Band gap and maximum atomic spin moment for a set of crystals of space group I4/mcm

Calculated band gap and maximum atomic spin moment are given for 6 crystals of space group I4/mcm, using PBE as implemented in VASP. The mean atomic mass is not a calculated result but follows from the formula. Band gaps calculated with PBE are usually smaller than measured ones.

```json
[
  {"crystal": "FeGe2", "band gap (eV)": 0.000, "mean atomic mass (u)": 67, "max. spin moment of an atom (μB)": 1.45},
  {"crystal": "Li5VP2O9", "band gap (eV)": 0.000, "mean atomic mass (u)": 17, "max. spin moment of an atom (μB)": 1.84},
  {"crystal": "Ti5CoSb2", "band gap (eV)": 0.000, "mean atomic mass (u)": 68, "max. spin moment of an atom (μB)": 0.00},
  {"crystal": "SrMnO3", "band gap (eV)": 0.446, "mean atomic mass (u)": 38, "max. spin moment of an atom (μB)": 2.52},
  {"crystal": "MgMnO3", "band gap (eV)": 0.486, "mean atomic mass (u)": 25, "max. spin moment of an atom (μB)": 2.53},
  {"crystal": "SrMnF4", "band gap (eV)": 1.858, "mean atomic mass (u)": 36, "max. spin moment of an atom (μB)": 4.55}
]
```

Across the set, maximum atomic spin moment spans 0.00 μB (Ti5CoSb2) to 4.55 μB (SrMnF4). Where the band gap is larger, the maximum atomic spin moment is usually larger too. Among the 3 crystals that contain manganese, the mean maximum atomic spin moment is 3.20 μB. For all others it is 1.10 μB.